For 8 crystals that contain sodium, the table gives the band gap and effective electron mass as calculated with PBE+D3(BJ) in Quantum ESPRESSO. PBEsol supplies the relaxed structures on which these calculations rest. Unlike the other columns, the mean atomic mass is not a calculated result but follows from the formula.

| crystal | structure | band gap (eV) | mean atomic mass (u) | electron mass (mₑ) |
|---|---|---|---|---|
| Cs4NaLiGa2Cl12 | R3m | 3.256 | 56.3 | 0.787 |
| Cs2NaGaCl6 | R-3m | 3.327 | 57.1 | 0.771 |
| NaLi2F3 | Immm | 7.655 | 15.6 | 0.724 |
| NaCl | rock salt | 5.197 | 29.2 | 0.398 |
| Na3BrCl2 | P-6m2 | 3.990 | 36.6 | 0.381 |
| Rb3KNa4Te4 | P-43m | 2.005 | 74.8 | 0.262 |
| RbK3Na4Te4 | P-43m | 2.079 | 67.1 | 0.260 |
| NaBiSeS | R3m | 1.334 | 85.8 | 0.202 |

The band gap and the mean atomic mass mostly move in opposite directions in this table. Compare Cs2NaGaCl6 and Cs4NaLiGa2Cl12. The band gap of Cs2NaGaCl6 is larger, 3.327 eV against 3.256 eV, but its mean atomic mass is higher: 57.1 u against 56.3 u. We find the largest band gap for NaLi2F3, at 7.655 eV, and the smallest band gap for NaBiSeS, at 1.334 eV.